## Density of states near the Fermi level and net spin moment per atom for a set of films that contain nitrogen

The table lists density of states near the Fermi level and net spin moment per atom for 11 films that contain nitrogen. All values were calculated with r2SCAN in VASP. The crystal structures were relaxed beforehand with PBEsol.

| crystal | crystal structure | film | DOS within 0.2 eV of the Fermi level (states/eV per atom) | net moment per atom (μB) |
|---|---|---|---|---|
| Ti2V2CN(100) | C2/m | 6.8 Å | 0.66 | 0.20 |
| TaVN(100) | P4/nmm | 6.1 Å | 0.48 | 0.32 |
| Ta2VN3(10-10) | – | 8 Å, V at the surface | 0.36 | 0.31 |
| TaVN2(11-20) | P-6m2 | 5.7 Å | 0.36 | 0.19 |
| Zr2VN3(010) | Immm | 6.7 Å | 0.35 | 0.17 |
| Zr2Ti2CrN5(010) | Immm | 6.5 Å | 0.33 | 0.33 |
| Ti2CrN3(001) | Immm | 17.5 Å | 0.32 | 0.38 |
| Nb3MoN4(10-10) | – | 10 Å, Mo at the surface | 0.25 | 0.20 |
| Zr2VCN2(010) | Imm2 | 6.7 Å | 0.22 | 0.10 |
| NbVN2(100) | Imm2 | 7.1 Å | 0.17 | 0.20 |
| TiCrN2(110) | P4/mmm | 6.2 Å | 0.17 | 0.75 |

Of all crystals listed, TiCrN2(110) has the largest net spin moment per atom (0.75 μB) and Zr2VCN2(010) the smallest (0.10 μB). We find no clear trend of the density of states near the Fermi level with the net spin moment per atom in this set.